The table below lists the elastic constant C44, minimum optical phonon frequency and elastic constant C12 of 13 crystals that contain lead, which I calculated with PET-OMAD-S in UPET.

```
crystal,structure,C44 (GPa),min. optical phonon at Γ (cm⁻¹),C12 (GPa)
KPbCl3,cubic perovskite,3,-72.6,7
SiPb9,R3m,9,12.0,25
Sn2Pb2TeSe3,P4/mmm,10,-60.5,11
KPb3,R-3m,10,-35.8,12
Ca2Pb,antifluorite,12,121.7,16
Sc3AlPb,Pm-3m,16,31.1,1
Li4Au2SnPb,R3m,17,34.8,42
Ge2Pb,P-3m1,18,25.3,33
YPb3,Cu3Au type,23,65.9,53
Pb2NCl,R-3m,31,51.4,36
Zn2PbSe2S,P-3m1,33,-102.0,55
La2Cu2SnPb,P-6m2,36,-69.2,61
MgSnPbSe3,P3m1,38,53.1,31
```

On the whole, crystals with a higher elastic constant C44 also have a higher elastic constant C12, though the rule is not strict. Compare Sc3AlPb and SiPb9. The elastic constant C44 is 16 GPa for Sc3AlPb and 9 GPa for SiPb9, the elastic constant C12 1 GPa and 25 GPa. Here the crystal with the higher elastic constant C44 has the lower elastic constant C12, contrary to the trend. I find the highest elastic constant C44 for MgSnPbSe3, at 38 GPa, and the lowest for KPbCl3, at 3 GPa. In this table I list imaginary phonon frequencies as negative numbers. A negative entry therefore tells us that the structure is not stable in this form.